This table covers 6 crystals that contain carbon. For each crystal it gives the maximum zone-centre phonon frequency without LO shift, formation energy and bulk modulus. The values come from calculations with revPBE, run in SIESTA.

\begin{tabular}{lrrrr}
\hline
crystal & structure & max. phonon at Γ, no LO shift (cm⁻¹) & formation energy (eV/atom) & bulk modulus (GPa) \\
\hline
SnCO4 & I-4 & 932 & -1.0067 & 43 \\
Ge3C & P-4m2 & 534 & 0.5776 & 81 \\
TaC & rock salt & 533 & -0.6821 & 318 \\
SiC & P6\_3mc & 902 & -0.2278 & 211 \\
TiTaC2 & P4/mmm & 618 & -0.8553 & 286 \\
NbC & rock salt & 513 & -0.6174 & 298 \\
\hline
\end{tabular}

The highest maximum zone-centre phonon frequency without LO shift belongs to SnCO4. The lowest maximum zone-centre phonon frequency without LO shift belongs to NbC. As a rule, a higher bulk modulus goes with a lower maximum zone-centre phonon frequency without LO shift in this table. TaC and NbC form an exception. TaC has the higher bulk modulus of the two, with 318 GPa against 298 GPa. Its maximum zone-centre phonon frequency without LO shift, however, is higher, with 533 cm⁻¹ against 513 cm⁻¹.